For 9 crystals of three elements the calculated degree of spin polarisation near the Fermi level and maximum atomic spin moment are given below. The calculations used PBEsol and were run in GPAW. The mean atomic mass column comes from the formulas, not from the calculations.

| crystal | structure | mean atomic mass (u) | degree of spin polarisation (%) | max. spin moment of an atom (μB) |
|---|---|---|---|---|
| CrCoTe2 | P-3m1 | 92 | 6.4 | 2.98 |
| Co5RhW2 | Amm2 | 96 | 6.8 | 0.45 |
| Zr3V3C4 | P3m1 | 47 | 24.1 | 0.79 |
| Mn2Fe5Co | Amm2 | 56 | 36.1 | 2.15 |
| TiMnGa2 | Pmmm | 61 | 14.5 | 2.37 |
| MnAl3N | P4/mmm | 30 | 17.2 | 2.57 |
| CaMn2Bi2 | P-3m1 | 114 | 56.1 | 3.46 |
| Fe3Co2Pt | P-3m1 | 80 | 72.7 | 2.74 |
| FeAgO2 | R-3m | 49 | 88.7 | 1.04 |

Across these crystals, the degree of spin polarisation near the Fermi level does not follow the mean atomic mass in any obvious way. The degree of spin polarisation near the Fermi level is highest for FeAgO2, with 88.7 %, and lowest for CrCoTe2, with 6.4 %.